Calculated mean nearest-neighbour distance, effective hole mass and band gap for 14 crystals that contain fluorine. Method: LAK. Code: VASP.

| crystal | mean nearest-neighbour distance (Å) | hole mass (mₑ) | band gap (eV) |
|---|---|---|---|
| CsF (rock salt) | 3.004 | 1.933 | 5.96 |
| BaZnAsF (P4/nmm) | 2.632 | 0.467 | 0.80 |
| BaZnPF (P4/nmm) | 2.578 | 0.568 | 1.08 |
| CsPbF3 (R3c) | 2.505 | 0.733 | 4.19 |
| CsS3F (R3m) | 2.465 | 6.229 | 2.14 |
| Rb2HgF4 (I4/mmm) | 2.399 | 0.875 | 2.38 |
| BaZnNF (P4/nmm) | 2.390 | 0.964 | 2.09 |
| PbF2 (P4_12_12) | 2.356 | 2.623 | 4.80 |
| CsSnF3 (R3c) | 2.287 | 1.259 | 3.93 |
| LuYF6 (P2/m) | 2.210 | 2.977 | 7.83 |
| LuScF6 (P2/m) | 2.139 | 2.422 | 6.35 |
| MgBrF (P6_3/mmc) | 2.128 | 1.586 | 4.64 |
| CsGeF3 (R3c) | 2.114 | 1.240 | 4.62 |
| MgF2 (rutile) | 1.969 | 2.883 | 7.99 |

Trend: larger band gap, larger effective hole mass. It holds for most rows, not all. One case that does not fit: CsF against CsS3F. The band gap of CsF is larger (5.96 eV against 2.14 eV). Its effective hole mass is smaller (1.933 mₑ against 6.229 mₑ). Average effective hole mass: 0.666 mₑ over the 3 crystals that contain zinc, 2.251 mₑ over all others.